This page collects the calculated mean nearest-neighbour distance and surface energy of 8 films with (001) faces that contain carbon, obtained with MACE-MPA-0 in MACE 0.3.16.

```
crystal	crystal structure	film	mean nearest-neighbour distance (Å)	surface energy (J/m²)
Ta2C(001)	Fd-3m	4.4 Å	2.157	2.53
Co2C(001)	Pnnm	11.4 Å	1.872	2.40
Zr2HfCN2(001)	Immm	9.8 Å	2.222	2.15
ZrC(001)	rock salt	7.0 Å	2.327	2.12
Hf2TaC3(001)	I4/mmm	20.6 Å	2.253	2.07
ZrHf2CN2(001)	I4/mmm	6.9 Å	2.259	1.39
ZrNb2CN2(001)	I4/mmm	20.0 Å	2.213	0.85
SrCO3(001)	Pnma	4.3 Å	1.535	0.64
```

There is no clear link between mean nearest-neighbour distance and surface energy here. The mean nearest-neighbour distance ranges from 1.535 Å for SrCO3(001) to 2.327 Å for ZrC(001).